For 15 crystals that contain selenium, we calculated the minimum direct gap, mean nearest-neighbour distance and density with optB88-vdW, using CP2K, and collect the results here. The mean atomic mass is not a calculated result but follows from the formula.

\begin{tabular}{lrrrrr}
\hline
crystal & structure & minimum direct gap (eV) & mean atomic mass (u) & mean nearest-neighbour distance (Å) & density (g/cm³) \\
\hline
TaCu3Se4 & P-43m & 2.0 & 85.93 & 2.477 & 6.1 \\
ZrSeS & P2\_1/m & 0.8 & 67.42 & 2.614 & 4.5 \\
Ge2SeS & Pmc2\_1 & 1.3 & 64.07 & 2.518 & 4.4 \\
W2Mo2TeSe7 & Pm & 1.1 & 103.33 & 2.578 & 7.7 \\
Al2Au2SeS3 & C2 & 1.6 & 77.88 & 2.332 & 5.9 \\
NaInSe2 & R-3m & 1.0 & 73.94 & 2.873 & 4.9 \\
Mo2Se3S & P-3m1 & 1.3 & 76.81 & 2.525 & 6.1 \\
Pb2SeS & R-3m & 0.5 & 131.36 & 3.063 & 7.4 \\
W2SeS3 & Cm & 1.6 & 90.47 & 2.443 & 7.9 \\
KVSe2 & C2/c & 0.4 & 62.00 & 2.635 & 3.7 \\
W2TeSe3 & P3m1 & 1.0 & 122.03 & 2.601 & 8.9 \\
Pb2TeSe & R-3m & 0.6 & 155.24 & 3.213 & 7.6 \\
WTeSe & P6\_3mc & 1.2 & 130.14 & 2.640 & 8.9 \\
W2TeSe3 & C2/m & 1.2 & 122.03 & 2.594 & 8.8 \\
HfPtSe2S2 & Pm & 0.8 & 99.27 & 2.500 & 7.5 \\
\hline
\end{tabular}

In this set, the minimum direct gap is largest for TaCu3Se4 (2.0 eV) and smallest for KVSe2 (0.4 eV). On the whole, entries whose mean nearest-neighbour distance is larger show a smaller minimum direct gap.

WTeSe runs against this trend: its mean nearest-neighbour distance is larger than that of HfPtSe2S2 (2.640 Å against 2.500 Å), yet its minimum direct gap, at 1.2 eV, is larger than the 0.8 eV of HfPtSe2S2. KVSe2 and WTeSe have nearly the same mean nearest-neighbour distance (2.635 Å and 2.640 Å) but clearly different minimum direct gaps (0.4 eV and 1.2 eV).